The following table presents calculated values of the defect formation energy and maximum gap near the Fermi level for 9 copper interstitials. The calculations were performed in GPAW with PBE+D3(BJ).

| crystal | crystal structure | defect | defect formation energy (eV) | max. gap near the Fermi level (eV) |
|---|---|---|---|---|
| Hf2TiS6 | C2/m | Cu interstitial, cell of 28 atoms | -0.130 | 0.33 |
| HfSeS | P3m1 | Cu interstitial, cell of 28 atoms | 0.466 | 0.53 |
| HfS2 | CdI2 type | Cu interstitial, +1.5% biaxial strain in the (0001) plane, cell of 28 atoms | 0.489 | 0.87 |
| Mo2TeS3 | P3m1 | Cu interstitial, cell of 25 atoms | 1.099 | 0.27 |
| Se | P3_221 | Cu interstitial, cell of 28 atoms | 1.367 | 0.29 |
| Mo2TeSe3 | P3m1 | Cu interstitial, cell of 25 atoms | 1.523 | 0.26 |
| WMoSe4 | P-6m2 | Cu interstitial, +3% biaxial strain in the (0001) plane, cell of 25 atoms | 1.645 | 0.33 |
| WSeS | P-3m1 | Cu interstitial, +1.5% biaxial strain in the (0001) plane, cell of 25 atoms | 1.713 | 0.40 |
| W3MoS8 | P-6m2 | Cu interstitial, cell of 49 atoms | 1.810 | 0.50 |

No clear connection between the defect formation energy and the maximum gap near the Fermi level can be discerned in these data. The defect formation energy ranges from -0.130 eV for the Cu interstitial in Hf2TiS6 to 1.810 eV for the Cu interstitial in W3MoS8. Only neutral defects are treated, with energies defined relative to the pure elements as the source and sink of atoms.